### Maximum shift of a host atom, outward shift of the neighbours and defect formation energy, computed for zirconium vacancies

So what's in the table: 7 zirconium vacancies, with maximum shift of a host atom, outward shift of the neighbours and defect formation energy for each, worked out using MACE-MPA-0 in MACE 0.3.16.

| crystal | crystal structure | defect | max. shift of a host atom (Å) | mean outward shift of neighbours (Å) | defect formation energy (eV) |
|---|---|---|---|---|---|
| ZrTaNb2N4 | P-6m2 | Zr vacancy, cell of 31 atoms | 0.04 | 0.021 | 2.1 |
| ZrTiGe2O8 | Immm | Zr vacancy, cell of 47 atoms | 0.25 | 0.046 | 14.3 |
| Zr2HfN3 | I4/mmm | Zr vacancy, cell of 29 atoms | 0.09 | 0.058 | 2.5 |
| Zr4C3N | Pm-3m | Zr vacancy (next to 6 C), cell of 31 atoms | 0.07 | 0.075 | 7.8 |
| ZrTiO4 | I-4m2 | Zr vacancy, cell of 29 atoms | 0.37 | 0.148 | 14.8 |
| Zr3HfO8 | P-42m | Zr vacancy (site 2 of 2), cell of 23 atoms | 0.37 | 0.364 | 15.4 |
| Zr3N4 | I-43d | Zr vacancy, cell of 27 atoms | 0.64 | 0.443 | 4.4 |

Of all the crystals listed, the Zr vacancy in Zr3N4 comes out with the largest outward shift of the neighbours, 0.443 Å, while the Zr vacancy in ZrTaNb2N4 has the smallest, 0.021 Å. In most cases, a crystal with a larger outward shift of the neighbours also has a larger maximum shift of a host atom. One exception is the Zr vacancy in Zr4C3N against the Zr vacancy in ZrTiGe2O8: the Zr vacancy in Zr4C3N has the larger outward shift of the neighbours (0.075 Å versus 0.046 Å), but its maximum shift of a host atom is smaller, 0.07 Å versus 0.25 Å. All defects are taken as neutral. Their energies refer to exchanging atoms with the pure elements.